The table below holds the minimum direct gap and effective electron mass of 7 crystals of three elements, obtained from LDA calculations performed in CP2K. Before the calculations, each crystal structure was relaxed with r2SCAN+D3(BJ). The mean atomic mass requires no calculation, as the formula determines it.

| crystal | minimum direct gap (eV) | electron mass (mₑ) | mean atomic mass (u) |
|---|---|---|---|
| GaB5N6 (P-62m) | 3.71 | 1.0 | 17 |
| AlB5N6 (P-62m) | 3.67 | 0.9 | 14 |
| InB5N6 (P-62m) | 3.18 | 0.9 | 21 |
| ZnSi2H6 (P2_1/c) | 2.71 | 0.4 | 14 |
| MoSeS (Cm) | 1.38 | 0.6 | 69 |
| Mo2TeS3 (Cm) | 1.30 | 0.7 | 69 |
| MoSeS (P-3m1) | 0.72 | 0.6 | 69 |

- At the extremes of minimum direct gap lie GaB5N6, with 3.71 eV, and MoSeS (P-3m1), with 0.72 eV.
- Crystals with a higher mean atomic mass tend to have a smaller minimum direct gap.
- Compared with ZnSi2H6, GaB5N6 has a higher mean atomic mass, 17 u against 14 u, and nevertheless a larger minimum direct gap, 3.71 eV against 2.71 eV.
- Crystals that contain sulfur, 3 in number, average 1.13 eV in minimum direct gap, while the rest average 3.32 eV.